**Mean nearest-neighbour distance and density of states near the Fermi level for a set of crystals of three elements**

The table lists the mean nearest-neighbour distance and density of states near the Fermi level of 14 crystals of three elements, calculated with vdW-DF-cx in SIESTA. The mean atomic mass is not a calculated result. It follows from the formula.

| crystal | mean nearest-neighbour distance (Å) | DOS within 0.2 eV of the Fermi level (states/eV per atom) | mean atomic mass (u) |
|---|---|---|---|
| Cr6CoMo (P-6m2) | 2.4573 | 1.68 | 58.4 |
| Fe6NiPt (P4/mmm) | 2.4820 | 0.93 | 73.6 |
| ZrNbO4 (P-4m2) | 2.0688 | 0.65 | 41.4 |
| HfRu3N4 (C2/m) | 2.1117 | 0.64 | 67.2 |
| CdAuSn2 (P-3m1) | 2.8457 | 0.35 | 136.7 |
| MoSnSe4 (P-6m2) | 2.6696 | 0.34 | 88.4 |
| MgIr2Ge (Heusler) | 2.6518 | 0.32 | 120.3 |
| VMoS4 (P-6m2) | 2.3843 | 0.32 | 45.9 |
| NiPtGe2 (Pmc2_1) | 2.4179 | 0.30 | 99.8 |
| Li2CuP (Heusler) | 2.5294 | 0.28 | 27.1 |
| Co2MoB4 (Immm) | 1.9331 | 0.27 | 36.7 |
| TaSiC2 (P-4m2) | 1.9746 | 0.24 | 58.3 |
| Ge2SnPb (P-4m2) | 2.7121 | 0.12 | 117.8 |
| LiGaTe2 (I4/mcm) | 2.8421 | 0.09 | 83.0 |

A larger mean nearest-neighbour distance generally goes with a higher mean atomic mass. An exception: Li2CuP, with a larger mean nearest-neighbour distance than HfRu3N4 (2.5294 Å against 2.1117 Å), has a mean atomic mass of 27.1 u, which is lower than the 67.2 u of HfRu3N4.

Likewise, LiGaTe2 has a larger mean nearest-neighbour distance than MgIr2Ge (2.8421 Å vs. 2.6518 Å) and nevertheless a lower mean atomic mass (83.0 u vs. 120.3 u). VMoS4 and NiPtGe2 have nearly the same mean nearest-neighbour distance (2.3843 Å and 2.4179 Å) but clearly different values of mean atomic mass (45.9 u and 99.8 u). Highest value of mean nearest-neighbour distance: CdAuSn2, 2.8457 Å. Lowest value: Co2MoB4, 1.9331 Å.